### Young's modulus and transverse speed of sound for crystals that contain molybdenum

The table lists the Young's modulus and transverse speed of sound of 14 crystals that contain molybdenum, calculated with PET-MAD-S 1.6 in UPET.

| crystal | structure | Young's modulus (GPa) | transverse speed of sound (km/s) |
|---|---|---|---|
| TiMoN2 | Imm2 | 485.08 | 5.310 |
| V4MoSi3 | I4/mcm | 287.65 | 4.379 |
| ZrMoC2 | P4/mmm | 321.40 | 4.054 |
| Nb5MoP3C3 | P3m1 | 283.24 | 3.925 |
| NbMoS4 | Pmn2_1 | 160.87 | 3.803 |
| W2MoN3 | P-62c | 340.82 | 3.045 |
| Ta2W3MoN6 | Amm2 | 337.12 | 2.967 |
| TaWMo4 | Cmmm | 248.46 | 2.752 |
| Hf3Mo3CN5 | P2/m | 227.15 | 2.716 |
| TaW2Mo3 | P4/mmm | 256.77 | 2.634 |
| RhIrMo6 | Pm-3 | 211.48 | 2.596 |
| Ta2WMoCN | Pm | 252.32 | 2.560 |
| HfTiW2Mo2 | Imm2 | 204.35 | 2.503 |
| TaMo | CsCl type | 201.13 | 2.361 |

There is a general tendency for the Young's modulus to be higher in crystals where the transverse speed of sound is higher. NbMoS4 and Ta2WMoCN break the pattern. NbMoS4 has the higher transverse speed of sound, 3.803 km/s to 2.560 km/s, but its Young's modulus is lower, 160.87 GPa to 252.32 GPa. A further case is V4MoSi3 against W2MoN3: transverse speed of sound of 4.379 km/s for V4MoSi3 and 3.045 km/s for W2MoN3, so V4MoSi3 has the higher transverse speed of sound, whereas the Young's modulus of V4MoSi3 is lower (287.65 GPa against 340.82 GPa). Among the 5 crystals that contain tantalum, the transverse speed of sound averages 2.655 km/s. The other crystals average 3.592 km/s.